This entry collects densities of 12 crystals that contain osmium. We calculated everything with PBE, using VASP. The mean atomic mass is not a calculated result. It follows directly from the formula.

| crystal | structure | density (g/cm³) | mean atomic mass (u) |
|---|---|---|---|
| ZrFeOs | P4/nmm | 11.6 | 112.43 |
| TaOs | WC type | 19.0 | 185.59 |
| NaOs | P4/nmm | 8.4 | 106.61 |
| OsRe2 | P6/mmm | 20.8 | 187.55 |
| Ti2Os | I4_1/amd | 9.1 | 95.32 |
| Li3Os | P6_3/mmc | 6.6 | 52.76 |
| NaOs3 | Fm-3m | 16.8 | 148.42 |
| La2Os | cubic Laves | 10.1 | 156.02 |
| Os2I | Pn-3m | 9.4 | 169.12 |
| ZnOsTe | P4/nmm | 11.1 | 127.74 |
| Ba3Os | Cu3Au type | 7.1 | 150.56 |
| RuOs2 | cubic Laves | 17.4 | 160.51 |

There is a general tendency for a higher mean atomic mass to come with a higher density. Compare Os2I with NaOs3: mean atomic mass is 169.12 u and 148.42 u, density is 9.4 g/cm³ and 16.8 g/cm³. So Os2I has the higher mean atomic mass but the lower density.

Os2I ends up less dense than NaOs3 even with heavier atoms. This is down to volume per atom, which is 29.83 Å³ for Os2I and 14.70 Å³ for NaOs3. Ba3Os also goes against the trend when compared with ZrFeOs. It has the higher mean atomic mass, 150.56 u to 112.43 u, and still its density of 7.1 g/cm³ is lower than the 11.6 g/cm³ found for ZrFeOs. Although the atoms of Ba3Os are heavier on average than those of ZrFeOs, Ba3Os is the less dense one. Its volume per atom is 35.24 Å³ compared with 16.14 Å³, and that more than makes up for the extra mass. Of all crystals in the table, OsRe2 has the highest density (20.8 g/cm³) and Li3Os the lowest density (6.6 g/cm³).